Calculated c-axis Drude plasma energy and volume per atom for crystals of space group R-3m

Listed here are 10 crystals of space group R-3m, each with its c-axis Drude plasma energy and volume per atom as calculated in VASP 6.6.1 at the PBEsol level.

<table>
<tr><th>crystal</th><th>c-axis Drude plasma energy (eV)</th><th>volume per atom (Å³)</th></tr>
<tr><td>MgIn</td><td>7.452</td><td>22.9</td></tr>
<tr><td>La2HC</td><td>2.619</td><td>18.9</td></tr>
<tr><td>Al2AsP</td><td>5.247</td><td>17.0</td></tr>
<tr><td>PtSnO2</td><td>2.549</td><td>14.5</td></tr>
<tr><td>ScHfN2</td><td>6.896</td><td>11.2</td></tr>
<tr><td>W3N2</td><td>2.423</td><td>11.2</td></tr>
<tr><td>TaNbC2</td><td>6.904</td><td>11.0</td></tr>
<tr><td>FeNi</td><td>5.491</td><td>10.8</td></tr>
<tr><td>NbVC2</td><td>5.030</td><td>10.0</td></tr>
<tr><td>VMoC2</td><td>6.738</td><td>9.5</td></tr>
</table>

In this table the volume per atom and the c-axis Drude plasma energy show no clear relation to each other. W3N2 and TaNbC2 have nearly the same volume per atom, 11.2 Å³ and 11.0 Å³, yet their c-axis Drude plasma energy differs clearly, at 2.423 eV and 6.904 eV. MgIn shows the highest c-axis Drude plasma energy in this set, 7.452 eV, and W3N2 the lowest, 2.423 eV.